For each of the 8 crystals that contain nickel below, the formation energy and Fermi velocity were calculated with PBE, using Quantum ESPRESSO.

```
crystal,structure,formation energy (eV/atom),mean Fermi velocity (×10⁵ m/s)
Ni2BrN,P3m1,0.2412,2.196
NbCo2Ni,P4/mmm,0.0878,2.465
NiCuRu,P3m1,0.1655,2.964
MnFeNi2,I-4m2,0.0030,3.106
TiAlNiRu,P4mm,-0.6543,3.836
ZnNi,R-3m,-0.1301,4.138
Ni2SiGe,Pmm2,-0.2920,5.734
In2NiSn,P4/mmm,0.0318,7.338
```

Ni2BrN has the highest formation energy in the table, at 0.2412 eV/atom, while TiAlNiRu has the lowest, at −0.6543 eV/atom. There is a broad tendency for the Fermi velocity to fall as the formation energy rises, with some exceptions. In2NiSn and TiAlNiRu run against this trend. The formation energy of In2NiSn is higher (0.0318 eV/atom versus −0.6543 eV/atom), while its Fermi velocity is higher (7.338 ×10⁵ m/s versus 3.836 ×10⁵ m/s).